This section collects maximum atomic spin moments for 9 crystals that contain cobalt. The values are results of PBE calculations carried out with CP2K. These calculations start from structures that had previously been relaxed with PBEsol. Note on the table: the mean atomic mass follows from the formula and is not an output of the calculations.

| crystal | structure | mean atomic mass (u) | max. spin moment of an atom (μB) |
|---|---|---|---|
| CoPd4PtGe3 | Pm | 99.73 | 0.0 |
| TiCo2SnO6 | R3 | 38.04 | 2.6 |
| CoPd4PtSiGe2 | Pm | 94.78 | 0.0 |
| CoPd4PtSi2Ge | Pm | 89.83 | 0.0 |
| Mn4Al8Co2CuAu | Fmmm | 50.87 | 2.5 |
| Co2SO | P3m1 | 41.48 | 2.0 |
| TiTa3Co8 | P-4m2 | 88.52 | 0.4 |
| Co3Ru2W | P3m1 | 93.80 | 1.4 |
| MnGaCo2 | Heusler | 60.63 | 3.0 |

There is a general tendency for the maximum atomic spin moment to be smaller in crystals whose mean atomic mass is higher. Not every pair follows the rule. For MnGaCo2 the mean atomic mass is 60.63 u and for Co2SO it is 41.48 u, yet the maximum atomic spin moment of MnGaCo2 (3.0 μB) is larger than that of Co2SO (2.0 μB). CoPd4PtSiGe2 and Co3Ru2W have nearly the same mean atomic mass (94.78 u and 93.80 u), but their maximum atomic spin moment differs clearly: 0.0 μB against 1.4 μB.